I used the unnamed code with PBEsol to calculate the substitution energy and density of states near the Fermi level of 8 point defects in crystals that contain platinum, and the table lists the results.

```
crystal     crystal structure                      defect  substitution energy (eV)  DOS within 0.4 eV of the Fermi level (states/eV per atom)
Pd2Pt2SiGe                 Cm  Sb-doped, cell of 36 atoms                      1.68                                                      0.289
FeCo3Ni3Pt              P-4m2  Cu-doped, cell of 32 atoms                      0.13                                                      1.082
Pt                        fcc  Be-doped, cell of 36 atoms                     -1.19                                                      1.364
In2Pt            antifluorite  Mn-doped, cell of 24 atoms                      2.42                                                      0.432
PtGe                     Pnma  As-doped, cell of 32 atoms                      0.66                                                      0.297
FeNiPt2                P4/mmm  Cu-doped, cell of 32 atoms                      0.03                                                      0.893
YPt2Ge2                  Cmme  As-doped, cell of 30 atoms                      0.30                                                      0.508
AlPt3                  I4/mcm  Ga-doped, cell of 32 atoms                      0.97                                                      0.520
```

Where one crystal has a higher substitution energy than another, its density of states near the Fermi level is in most cases lower. The tendency does not hold for Cu-doped FeCo3Ni3Pt and Cu-doped FeNiPt2. The substitution energy is 0.13 eV for Cu-doped FeCo3Ni3Pt and 0.03 eV for Cu-doped FeNiPt2, so it is higher for Cu-doped FeCo3Ni3Pt, whereas the density of states near the Fermi level of Cu-doped FeCo3Ni3Pt (1.082 states/eV per atom) is higher than that of Cu-doped FeNiPt2 (0.893 states/eV per atom). The substitution energy is highest for Mn-doped In2Pt and lowest for Be-doped Pt, with values of 2.42 eV and -1.19 eV.